## Table of band gaps for crystals of three elements

Band gaps, calculated with HSE06 in PySCF, for 9 crystals of three elements. Values are below. Geometry came from an earlier relaxation with PBE, not with the method used here. The mean atomic mass column comes from the formula, not from the calculations.

```
crystal          mean atomic mass (u)  band gap (eV)
Al3BN4 (P-43m)                  18.47           4.63
KClO4 (F-43m)                   23.09           6.91
GaIn2As3 (P3m1)                 87.35           0.00
Si6GeSn (R3m)                   44.98           0.84
Pb2SbBr (P3m1)                 154.02           0.60
Pb2SbI (P3m1)                  165.76           0.55
In4AsP3 (P-43m)                 78.39           0.78
Pb2SbCl (P3m1)                 142.90           0.62
ZrSiO4 (Cmmm)                   30.55           2.81
```

Most crystals here follow one pattern. The larger the band gap, the lower the mean atomic mass. A few break it. Compare Pb2SbBr and GaIn2As3. Pb2SbBr has the larger band gap, 0.60 eV against 0.00 eV. But its mean atomic mass is higher, 154.02 u against 87.35 u.

Largest value of band gap is for KClO4 (6.91 eV). Smallest is for GaIn2As3 (0.00 eV). Of these crystals, 3 contain lead. Their band gaps average 0.59 eV, against 2.66 eV for the others. Pb2SbCl 0.62 eV, Pb2SbBr 0.60 eV, Pb2SbI 0.55 eV. Going down the group, band gap decreases each time.